Density of states near the Fermi level and density of crystals of space group Cm

The table lists the density of states near the Fermi level and density of 15 crystals of space group Cm, calculated with PBEsol in the unnamed code.

| crystal | DOS within 0.2 eV of the Fermi level (states/eV per atom) | density (g/cm³) |
|---|---|---|
| SiSn | 0.07 | 4.585 |
| Ni4SiGe3 | 0.36 | 7.769 |
| HfNb | 1.45 | 11.617 |
| Al5NiCu2Ag2 | 0.24 | 6.057 |
| Ta2Mo2AsP3 | 0.32 | 9.863 |
| CrMoN2 | 0.53 | 7.089 |
| Fe4CoNiPt2 | 0.85 | 12.478 |
| Ga3BSb3N | 0.27 | 5.793 |
| CdAg2PbTeS3 | 0.26 | 5.953 |
| HfTa | 1.43 | 15.290 |
| W3Mo2N5 | 0.50 | 13.496 |
| Ir4SiGe3 | 0.28 | 13.400 |
| AlGa3Sb2N2 | 0.20 | 5.751 |
| W2MoSi4Ge2 | 0.13 | 9.616 |
| TaWMo3 | 0.47 | 13.716 |

Density of states near the Fermi level ranges from 0.07 states/eV per atom for SiSn to 1.45 states/eV per atom for HfNb. As a rule, a higher density goes with a higher density of states near the Fermi level, though not in every case. Ir4SiGe3 and CrMoN2 do not fit. The density is higher for Ir4SiGe3 (13.400 g/cm³ against 7.089 g/cm³), while the density of states near the Fermi level of Ir4SiGe3 is lower (0.28 states/eV per atom against 0.53 states/eV per atom). Mean density of states near the Fermi level: 0.21 states/eV per atom for the 4 crystals that contain silicon, 0.59 states/eV per atom for the rest.